Computed volume per atom and elastic constant C44 of crystals that contain tin

The table lists 9 crystals that contain tin with their volume per atom and elastic constant C44. We calculated these values with PBEsol, using VASP.

```
crystal	volume per atom (Å³)	C44 (GPa)
NiPd2Sn (P4/mmm)	14.69	84.47
MnNi2Sn (Heusler)	13.25	91.78
Sc3GeSn (Pm-3m)	24.38	21.39
RbLaSn2O6 (P4/mmm)	13.56	83.08
SnSb2O6 (P-31m)	14.26	36.42
KSnPBr2 (P-6m2)	31.72	10.08
Si4SnC5 (R3m)	11.40	121.42
VFe2Sn (Heusler)	12.84	69.68
CaSn3Se4 (Pm-3m)	26.22	17.09
```

We observe an inverse trend between the volume per atom and the elastic constant C44. Exceptions may occur. Compare NiPd2Sn with VFe2Sn. The volume per atom is larger for NiPd2Sn (14.69 Å³ against 12.84 Å³). The elastic constant C44 is higher for NiPd2Sn (84.47 GPa against 69.68 GPa). At 31.72 Å³, KSnPBr2 shows the largest volume per atom of the set. Si4SnC5 shows the smallest, with 11.40 Å³.